Table of maximum atomic spin moment, density of states near the Fermi level and degree of spin polarisation near the Fermi level for crystals that contain iridium

Here are 8 crystals that contain iridium. For each I give the maximum atomic spin moment, density of states near the Fermi level and degree of spin polarisation near the Fermi level as I calculated them at the LAK level with VASP 6.6.1. I should mention that the geometries were relaxed beforehand with PBEsol.

| crystal | max. spin moment of an atom (μB) | DOS within 0.2 eV of the Fermi level (states/eV per atom) | degree of spin polarisation (%) |
|---|---|---|---|
| Co3Ir (R-3m) | 2.05 | 0.732 | 67 |
| Co2NiIr (P3m1) | 2.01 | 0.660 | 56 |
| CoIrRu2 (P-6m2) | 1.95 | 0.811 | 2 |
| TiAlCoIr (Pmmm) | 1.40 | 0.295 | 93 |
| SrCaScIrO6 (F-43m) | 1.21 | 0.250 | 100 |
| IrRu (Cmmm) | 1.12 | 0.842 | 8 |
| Ir2Pb2O5 (P4/mmm) | 0.97 | 0.300 | 67 |
| Sr2Ir2O5 (P4/mmm) | 0.96 | 0.294 | 78 |

The degree of spin polarisation near the Fermi level ranges from 2 % for CoIrRu2 up to 100 % for SrCaScIrO6. As far as I can see, density of states near the Fermi level tends to drop as degree of spin polarisation near the Fermi level rises in this set. Co3Ir and Co2NiIr don't fit the trend. Although Co3Ir has the higher degree of spin polarisation near the Fermi level (67 % versus 56 %), its density of states near the Fermi level is higher: 0.732 states/eV per atom against 0.660 states/eV per atom. Split by whether they contain oxygen, the crystals give mean degrees of spin polarisation near the Fermi level of 82 % (those 3) and 45 % (the rest).